The longitudinal speed of sound and density of crystals of space group Imm2

Set out below are the longitudinal speed of sound and density of 12 crystals of space group Imm2. Every value was calculated with GPAW 26.7.0, using PBEsol.

| crystal | longitudinal speed of sound (km/s) | density (g/cm³) |
|---|---|---|
| TaNbCS | 6.898 | 10.0 |
| Nb2AsP | 6.715 | 7.4 |
| InB2Sb2As | 5.098 | 6.1 |
| AlB2Sb3 | 5.361 | 5.4 |
| AlIn2As2P | 4.755 | 4.8 |
| SiSn | 4.864 | 4.6 |
| Al2InAs3 | 5.045 | 4.4 |
| SiGe | 6.329 | 3.9 |
| Al3As2P | 6.349 | 3.3 |
| Si5Sn | 6.818 | 3.2 |
| Al3AsP2 | 7.025 | 2.8 |
| NaLi5S3 | 6.504 | 1.7 |

No evident connection between the density and the longitudinal speed of sound emerges from these values. The longitudinal speed of sound is highest for Al3AsP2, with 7.025 km/s, and lowest for AlIn2As2P, with 4.755 km/s. If one separates the 3 crystals that contain indium from the others, the mean longitudinal speed of sound is 4.966 km/s in the first group and 6.318 km/s in the second.